We calculate the density, minimum optical phonon frequency and maximum zone-centre phonon frequency without LO shift of 15 crystals of space group P4/nmm with MACE-MPA-0 in MACE and collect the values in the table below. The mean atomic mass does not come from the calculations. It follows from the formula.

```
crystal   density (g/cm³)  min. optical phonon at Γ (cm⁻¹)  mean atomic mass (u)  max. phonon at Γ, no LO shift (cm⁻¹)
TaSiSb               10.0                               89                110.27                                   316
TaCrN                12.2                               75                 82.32                                   407
ZrCoP2                6.2                               93                 53.03                                   360
LaFeSi                6.3                               84                 74.28                                   342
HfTaN                14.2                               56                124.48                                   414
Al4CoNi               4.1                               88                 37.59                                   303
PdIrGe               12.8                               36                123.76                                   269
LaClO                 5.4                               94                 63.45                                   439
ZrNiGe2               7.5                               94                 73.79                                   259
AlAuTeSe              7.6                               19                107.63                                   270
CoCu                  8.8                              124                 61.24                                   231
CdCoAs                8.0                               68                 82.09                                   212
TaPtGe               14.5                               40                149.55                                   215
HfSiS                 8.0                               96                 79.55                                   301
NbWC                 12.0                              117                 96.25                                   646
```

NbWC has the highest maximum zone-centre phonon frequency without LO shift in the table, 646 cm⁻¹, and CdCoAs the lowest, 212 cm⁻¹. Knowing the minimum optical phonon frequency tells us little about the maximum zone-centre phonon frequency without LO shift here. Crystals that contain germanium (3 of them) reach a mean maximum zone-centre phonon frequency without LO shift of 248 cm⁻¹, against 353 cm⁻¹ for the rest.